# Electron affinity, minimum direct gap and ionisation energy in a set of films that contain fluorine

Here we look at 9 films that contain fluorine. Their electron affinity, minimum direct gap and ionisation energy were calculated with r2SCAN+D3(BJ)-ATM, using the unnamed code, and are given in the table.

\begin{tabular}{lrrrrr}
\hline
crystal & crystal structure & film & electron affinity (eV) & minimum direct gap (eV) & ionisation energy (eV) \\
\hline
RbSbF6(11-20) & R-3 & 3.9 Å & 3.3 & 6.7 & 10.0 \\
KF(110) & rock salt & 9.4 Å & 0.5 & 5.5 & 5.9 \\
K2NaAlF6(110) & Fm-3m & 11.5 Å & 1.5 & 6.4 & 7.9 \\
SrF2(311) & fluorite & 5.3 Å & 0.9 & 5.6 & 6.5 \\
GaInF6(11-20) & R-3 & 10.3 Å & 5.9 & 4.2 & 10.1 \\
Li2TiF6(001) & P4\_2/mnm & 13.6 Å & 3.7 & 5.2 & 8.8 \\
KSrCO3F(11-20) & P-6m2 & 10.5 Å & 1.4 & 4.3 & 5.7 \\
KCaCO3F(11-20) & P-6m2 & 10.3 Å & 1.3 & 4.7 & 6.0 \\
BaZnF4(010) & Cmc2\_1 & 14.6 Å & 2.1 & 5.4 & 7.6 \\
\hline
\end{tabular}

The electron affinity ranges from 0.5 eV for KF(110) up to 5.9 eV for GaInF6(11-20). Crystals with a higher ionisation energy mostly also have a larger electron affinity. This does not hold for SrF2(311) and KSrCO3F(11-20), though: the ionisation energy of SrF2(311) is higher (6.5 eV compared with 5.7 eV), yet its electron affinity is smaller than that of KSrCO3F(11-20) (0.9 eV compared with 1.4 eV).